We start from a table of 10 crystals that contain iron. For each one it gives the maximum zone-centre phonon frequency without LO shift and Debye temperature, as calculated with EAM in LAMMPS 22 Jul 2025.

```json
[
  {"crystal": "FeNi2Pt3 (P2/m)", "max. phonon at Γ, no LO shift (cm⁻¹)": 242.54, "elastic Debye temperature (K)": 262},
  {"crystal": "Fe2Ni2PdPt3 (Pmmm)", "max. phonon at Γ, no LO shift (cm⁻¹)": 247.73, "elastic Debye temperature (K)": 273},
  {"crystal": "FeCoNiPt (Pmmm)", "max. phonon at Γ, no LO shift (cm⁻¹)": 277.81, "elastic Debye temperature (K)": 298},
  {"crystal": "Fe6Co2Ni3Pt (Pm)", "max. phonon at Γ, no LO shift (cm⁻¹)": 293.38, "elastic Debye temperature (K)": 310},
  {"crystal": "Fe3Ni7PdPt (Pmmm)", "max. phonon at Γ, no LO shift (cm⁻¹)": 303.14, "elastic Debye temperature (K)": 334},
  {"crystal": "FeNi6Pt (Pmm2)", "max. phonon at Γ, no LO shift (cm⁻¹)": 307.37, "elastic Debye temperature (K)": 360},
  {"crystal": "Fe2Co3Ni3 (Pmc2_1)", "max. phonon at Γ, no LO shift (cm⁻¹)": 310.09, "elastic Debye temperature (K)": 396},
  {"crystal": "Fe4Co3Pd (Cmmm)", "max. phonon at Γ, no LO shift (cm⁻¹)": 294.63, "elastic Debye temperature (K)": 399},
  {"crystal": "Fe2CoNi5 (Pmmm)", "max. phonon at Γ, no LO shift (cm⁻¹)": 311.25, "elastic Debye temperature (K)": 415},
  {"crystal": "FeNi6 (C2/m)", "max. phonon at Γ, no LO shift (cm⁻¹)": 306.51, "elastic Debye temperature (K)": 442}
]
```

On the whole, a higher Debye temperature goes with a higher maximum zone-centre phonon frequency without LO shift in this table. Check Fe4Co3Pd and FeNi6Pt for yourself. Fe4Co3Pd has the higher Debye temperature (399 K, against 360 K for FeNi6Pt), yet its maximum zone-centre phonon frequency without LO shift (294.63 cm⁻¹) is lower than that of FeNi6Pt (307.37 cm⁻¹).

These results do not settle whether each crystal can be made, and a few of them exist only on paper.